### Computed band gap and effective hole mass of crystals of two elements

Here we have 8 crystals of two elements, and the table gives their band gap and effective hole mass as we calculate them with WC in FLEUR. We take the crystal structures as relaxed beforehand with r2SCAN, and compute everything here on top of them.

| crystal | band gap (eV) | hole mass (mₑ) |
|---|---|---|
| BiCl3 (P6_3/m) | 2.934 | 1.8 |
| CeO2 (fluorite) | 1.946 | 1.4 |
| AcI3 (P6_3/m) | 2.801 | 0.7 |
| BN (zinc blende) | 4.344 | 0.5 |
| Sn3As4 (P-43m) | 0.359 | 0.4 |
| BP (wurtzite) | 0.901 | 0.4 |
| CdS (wurtzite) | 1.006 | 0.3 |
| InP (wurtzite) | 0.525 | 0.1 |

If we scan the effective hole mass column, BiCl3 comes out on top and InP ends up at the bottom. Band gap and effective hole mass tend to move together here: a larger band gap usually comes with a larger effective hole mass. Not every pair follows it. BN has a band gap of 4.344 eV and CeO2 one of 1.946 eV, but the effective hole mass of BN is 0.5 mₑ, which is smaller than the 1.4 mₑ of CeO2.

Keep in mind that WC usually underestimates band gaps compared with measurements.